The table below lists the mean nearest-neighbour distance, shear modulus and Debye temperature of 7 crystals of three elements. All values were calculated with PBE in CP2K 2026.2.

```
crystal,mean nearest-neighbour distance (Å),shear modulus (GPa),elastic Debye temperature (K)
YAlIn2 (P4/mmm),3.1917,31,260
Sr2SeS (P4/mmm),3.0981,30,290
Sc3PbB (Pm-3m),2.5354,66,406
ScAgS2 (R3m),2.5240,23,281
VMoSi2 (Pmmm),2.5178,81,506
Zr2N2O (I4/mmm),2.0550,39,391
Si2GeO6 (C2),1.6479,36,469
```

As a rule, though with some deviations, the crystals whose Debye temperature is higher are also those whose shear modulus is higher. One deviation concerns Sr2SeS and YAlIn2. The Debye temperature is higher for Sr2SeS, at 290 K against 260 K, but the shear modulus of Sr2SeS, 30 GPa, is lower than that of YAlIn2, 31 GPa. The highest shear modulus in the table belongs to VMoSi2, with 81 GPa. The lowest shear modulus is that of ScAgS2, with 23 GPa.